**Calculated maximum atomic spin moment, degree of spin polarisation near the Fermi level and Fermi velocity for crystals that contain cobalt**

The table below lists the maximum atomic spin moment, degree of spin polarisation near the Fermi level and Fermi velocity of 8 crystals that contain cobalt, all of which I calculated with LDA in GPAW.

| crystal | structure | max. spin moment of an atom (μB) | degree of spin polarisation (%) | mean Fermi velocity (×10⁵ m/s) |
|---|---|---|---|---|
| NbCo2Pt | Heusler | 0.077 | 12.66 | 2.131 |
| Co3Ge | Cu3Au type | 0.355 | 33.83 | 1.755 |
| MnFeCoSi | F-43m | 2.263 | 40.52 | 1.588 |
| CoRh | CsCl type | 1.612 | 29.38 | 2.704 |
| CoPd | R-3m | 1.831 | 72.76 | 3.597 |
| Co2ReSi | Heusler | 0.345 | 27.32 | 1.943 |
| CoIrRu | P3m1 | 0.996 | 0.59 | 4.027 |
| CoPt | P4/mmm | 1.709 | 50.76 | 3.979 |

On the whole, the maximum atomic spin moment is larger where the degree of spin polarisation near the Fermi level is higher. The tendency does not hold for Co2ReSi and CoIrRu: with 27.32 % the degree of spin polarisation near the Fermi level of Co2ReSi is higher than the 0.59 % of CoIrRu, while the maximum atomic spin moment of Co2ReSi, 0.345 μB, is smaller than that of CoIrRu, 0.996 μB. The highest degree of spin polarisation near the Fermi level in the table belongs to CoPd (72.76 %), the lowest to CoIrRu (0.59 %).